Calculated distance to the site's neighbours and change in volume per atom for point defects in crystals that contain silicon

The table below lists distance to the site's neighbours and change in volume per atom for 6 point defects in crystals that contain silicon, calculated with optB88-vdW in VASP.

| crystal | crystal structure | defect | mean distance to neighbours (Å) | change in volume (%) |
|---|---|---|---|---|
| Si3Ge6SnPb2 | P31m | Sb-doped, cell of 36 atoms | 2.675 | -0.3 |
| NiPt4Si5 | P3m1 | 6.67% Al | 2.589 | 0.1 |
| Hf3Si2 | P4/mbm | 16.7% Zr | 2.790 | 0.6 |
| SiGe | zinc blende | Al-doped, cell of 32 atoms | 2.472 | 0.6 |
| HfNi2Si2 | I4/mmm | 25% Cu | 2.317 | 1.2 |
| SiGe4Sn | P3m1 | Bi-doped, cell of 24 atoms | 2.821 | 3.5 |

In this table the change in volume per atom and the distance to the site's neighbours show no clear relation.